**Volume per atom and density for a set of crystals of four elements**

This entry collects 11 crystals of four elements. For each one, the volume per atom and density were calculated with SevenNet-0, and the runs were done in SevenNet.

```
crystal            volume per atom (Å³)  density (g/cm³)
SnPb3Te2Se2 (Pm)                  32.58              7.3
CaMgMnO4 (I4mm)                   11.37              3.8
MnAlInCu (P4mm)                   15.15              7.1
ZnFe4NiO8 (R3m)                   11.01              5.1
MnFeNiPt (P2/m)                   12.09             12.5
KNa2VF6 (Fm-3m)                   17.25              2.4
Al4SbPN2 (P3m1)                   15.88              3.8
Li2NbVO6 (R3)                     10.52              4.0
Hf3VSi4Ge4 (C222)                 16.14              8.5
Fe2CoNiB4 (Pm)                     7.90              7.2
Sr2NiTeO6 (I4/m)                  12.83              5.9
```

The volume per atom spans a range from 7.90 Å³ for Fe2CoNiB4 up to 32.58 Å³ for SnPb3Te2Se2, which mark the smallest and largest values in the set. The density does not appear to depend in any clear way on the volume per atom for these crystals. Density is the mean atomic mass divided by the volume per atom. With the mass in u and the volume in Å³, multiplying by 1.6605 gives g/cm³.